### Worked example: minimum direct gaps of crystals of space group P3m1 that contain selenium

This exercise uses 12 crystals of space group P3m1 that contain selenium. Their minimum direct gaps come from calculations with HSE06 in VASP 6.6.1. Structure relaxation was done earlier, with r2SCAN+D3(BJ). The mean atomic mass is not a calculated result. It follows from the formula.

\begin{tabular}{lrr}
\hline
crystal & minimum direct gap (eV) & mean atomic mass (u) \\
\hline
Pt4SeS7 & 1.495 & 90.31 \\
SnSeS & 2.224 & 76.58 \\
In4Se3S & 1.226 & 91.03 \\
W4Te3Se5 & 0.705 & 126.08 \\
Mo2TeSeS2 & 1.584 & 77.10 \\
W2TeSe3 & 1.496 & 122.03 \\
HfPtSe2S2 & 1.865 & 99.27 \\
ZrSeS & 2.072 & 67.42 \\
Ga4TeSe3 & 1.416 & 80.43 \\
ZrPtSe2S2 & 1.632 & 84.73 \\
Al4Se3S & 3.022 & 47.11 \\
ScInSe3 & 1.808 & 79.34 \\
\hline
\end{tabular}

Of all the crystals, Al4Se3S has the largest minimum direct gap. It is 3.022 eV. At the other end stands W4Te3Se5, with 0.705 eV. Crystals with a higher mean atomic mass mostly have a smaller minimum direct gap.

Not every pair follows the trend. Take HfPtSe2S2 and Ga4TeSe3, with a mean atomic mass of 99.27 u and 80.43 u. The minimum direct gap values are 1.865 eV and 1.416 eV. So the minimum direct gap of HfPtSe2S2 is larger, against the trend. Split the table in two. The 4 crystals that contain tellurium have a mean minimum direct gap of 1.300 eV. The rest have 1.918 eV.